The following table contains the calculated ionisation energy, band gap and electron affinity for 10 films with (11-20) faces. All values were obtained with AM05 in SIESTA 5.4.2. The geometries used here were taken from earlier relaxations with PBEsol.

```
crystal            crystal structure   film  ionisation energy (eV)  band gap (eV)  electron affinity (eV)
ScInN2(11-20)                   P3m1  7.1 Å                   4.390            1.5                    2.88
GaIn2Sb3(11-20)                 P3m1  9.0 Å                   4.439            0.8                    3.66
Ge2SnSe3(11-20)                 P3m1  6.0 Å                   4.543            0.5                    4.02
CdSiCS(11-20)                   P3m1  8.3 Å                   4.375            0.6                    3.78
Zn5Te2Se2S(11-20)                R3m  8.1 Å                   5.369            2.2                    3.17
Ga3AlN4(11-20)                  P3m1  7.9 Å                   5.643            2.0                    3.61
In2AsN(11-20)                   P3m1  7.7 Å                   4.781            0.5                    4.30
GaInSb2(11-20)                  P3m1  8.9 Å                   4.622            1.0                    3.58
LuYO3(11-20)                P6_3/mmc  7.3 Å                   4.215            2.9                    1.27
AlInP2(11-20)                    R3m  4.0 Å                   5.523            2.0                    3.48
```

When the crystals were compared pairwise, the one with the larger band gap usually had the smaller electron affinity. For Ga3AlN4(11-20) and ScInN2(11-20), the relation was reversed: Ga3AlN4(11-20) had the larger band gap (2.0 eV, compared with 1.5 eV), yet its electron affinity (3.61 eV) was larger than that of ScInN2(11-20) (2.88 eV).